Density and mean nearest-neighbour distance of crystals of space group Cm from calculation

The density and mean nearest-neighbour distance in this table belong to 9 crystals of space group Cm and result from calculations with SevenNet-0+D3(BJ) in SevenNet 0.13.0. Unlike the other columns, the mean atomic mass comes from the chemical formula, not from a calculation.

| crystal | mean atomic mass (u) | density (g/cm³) | mean nearest-neighbour distance (Å) |
|---|---|---|---|
| ZnCd3SeS3 | 72.2 | 4.888 | 2.455 |
| GaIn3Se4 | 91.3 | 5.307 | 2.587 |
| Sb4TeSe4O | 94.7 | 5.878 | 2.621 |
| Bi2Sb2Se3S3 | 99.5 | 6.374 | 2.782 |
| CdSnO2 | 65.8 | 5.905 | 2.145 |
| ZrTi3S8 | 40.9 | 3.450 | 2.333 |
| Bi2Sb2Te3S3 | 114.0 | 6.743 | 2.857 |
| Hf5Se4S6 | 93.4 | 6.919 | 2.561 |
| SrHfTaNbO8 | 55.7 | 6.544 | 1.978 |

- Bi2Sb2Te3S3 has the largest mean nearest-neighbour distance in the table, 2.857 Å, and SrHfTaNbO8 has the smallest, 1.978 Å.
- Sort the table by mean nearest-neighbour distance, and the mean atomic mass mostly increases along with it.
- The tendency breaks for GaIn3Se4 and Hf5Se4S6. With 2.587 Å against 2.561 Å, the mean nearest-neighbour distance of GaIn3Se4 is larger, yet its mean atomic mass (91.3 u) is lower than that of Hf5Se4S6 (93.4 u).